### A survey of substitution energy, distance to the site's neighbours and change in volume per atom in tungsten-doped crystals

The table summarizes PET-MAD-S 1.6 results from UPET 0.3.1 for the substitution energy, distance to the site's neighbours and change in volume per atom of 13 tungsten-doped crystals.

<table>
<tr><th>crystal</th><th>crystal structure</th><th>defect</th><th>substitution energy (eV)</th><th>mean distance to neighbours (Å)</th><th>change in volume (%)</th></tr>
<tr><td>Mo3Ge</td><td>Pm-3n</td><td>W-doped, cell of 32 atoms</td><td>0.437</td><td>2.869</td><td>0.03</td></tr>
<tr><td>Hf5NbC6</td><td>P-3m1</td><td>W-doped, cell of 48 atoms</td><td>1.559</td><td>2.232</td><td>-0.38</td></tr>
<tr><td>TiRu</td><td>CsCl type</td><td>W-doped, cell of 32 atoms</td><td>1.856</td><td>2.652</td><td>0.54</td></tr>
<tr><td>BaSi2</td><td>CdI2 type</td><td>W-doped, cell of 27 atoms</td><td>4.064</td><td>2.647</td><td>-1.73</td></tr>
<tr><td>TiMoSi4</td><td>F222</td><td>W-doped, cell of 36 atoms</td><td>0.488</td><td>2.645</td><td>0.03</td></tr>
<tr><td>ReO3</td><td>ReO3 type</td><td>W-doped, cell of 32 atoms</td><td>-2.047</td><td>1.890</td><td>0.47</td></tr>
<tr><td>Ta</td><td>bcc</td><td>W-doped, cell of 32 atoms</td><td>-0.165</td><td>2.824</td><td>-0.45</td></tr>
<tr><td>Sc2C</td><td>CdI2 type</td><td>W-doped, cell of 27 atoms</td><td>0.787</td><td>2.012</td><td>-2.60</td></tr>
<tr><td>Ti2Nb2CN3</td><td>I4/mmm</td><td>W-doped, cell of 32 atoms</td><td>2.268</td><td>2.150</td><td>-0.75</td></tr>
<tr><td>TiTaAl4</td><td>Amm2</td><td>W-doped, cell of 36 atoms</td><td>0.722</td><td>2.806</td><td>-0.63</td></tr>
<tr><td>TaAs</td><td>I4_1md</td><td>W-doped, cell of 36 atoms</td><td>1.532</td><td>2.589</td><td>-0.41</td></tr>
<tr><td>NbAs</td><td>WC type</td><td>W-doped, cell of 36 atoms</td><td>1.684</td><td>2.591</td><td>-0.52</td></tr>
<tr><td>TiMoN2</td><td>P6_3/mmc</td><td>W-doped, cell of 32 atoms</td><td>0.299</td><td>2.165</td><td>-0.11</td></tr>
</table>

For these crystals, the change in volume per atom and the distance to the site's neighbours appear to vary independently of each other. At one end of the range sits W-doped Mo3Ge, with a distance to the site's neighbours of 2.869 Å. At the other end is W-doped ReO3, with 1.890 Å. The 3 crystals that contain carbon have a mean distance to the site's neighbours of 2.131 Å, compared with 2.568 Å for the rest. Here the defects carry no charge, and their energies assume that atoms are exchanged with the pure elements.